**Computed substitution energy, distance to the site's neighbours, density of states near the Fermi level and change in volume per atom for point defects in crystals that contain tantalum**

The table below gives substitution energy, distance to the site's neighbours, density of states near the Fermi level and change in volume per atom for 9 point defects in crystals that contain tantalum. All values were obtained from PBE calculations carried out in VASP.

| crystal | crystal structure | defect | substitution energy (eV) | mean distance to neighbours (Å) | DOS within 0.4 eV of the Fermi level (states/eV per atom) | change in volume (%) |
|---|---|---|---|---|---|---|
| TaNbCo4 | F-43m | Zn-doped, cell of 24 atoms | 0.3 | 2.41 | 1.5 | 0.984 |
| TiTaSi2 | Immm | Sb-doped, cell of 32 atoms | 1.0 | 2.96 | 0.5 | 2.398 |
| Ta3Al5 | P4/mmm | Si-doped, cell of 32 atoms | 0.4 | 2.84 | 0.5 | -0.534 |
| Ta5Ge3 | I4/mcm | Ga-doped, cell of 32 atoms | 0.0 | 2.66 | 0.3 | 0.024 |
| TiTa2C3 | C2/m | Ge-doped, −0.75% biaxial strain in the (11-20) plane, cell of 24 atoms | 4.8 | 2.43 | 0.3 | 2.962 |
| TiTaAl6 | P4/mmm | Pb-doped, cell of 32 atoms | 2.5 | 2.93 | 0.3 | 2.315 |
| TiTaC2 | R-3m | Cl-doped, cell of 28 atoms | 2.0 | 2.47 | 0.3 | 3.798 |
| TaNbP2 | P-6m2 | Hf-doped, cell of 36 atoms | -0.2 | 2.59 | 0.3 | 0.773 |
| TaNbAl6 | P4/mmm | Hg-doped, cell of 32 atoms | 1.5 | 2.88 | 0.2 | 1.575 |

- The substitution energy and the change in volume per atom broadly rise together: a higher substitution energy usually goes with a larger change in volume per atom.
- An example that departs from the trend is Si-doped Ta3Al5. Its substitution energy of 0.4 eV lies above the -0.2 eV of Hf-doped TaNbP2, yet its change in volume per atom is smaller: -0.534 % against 0.773 %.
- The highest substitution energy in the table belongs to Ge-doped TiTa2C3 (4.8 eV), and the lowest to Hf-doped TaNbP2 (-0.2 eV).

The energies of the defects, which are neutral, are calculated for exchange of atoms with the pure elements.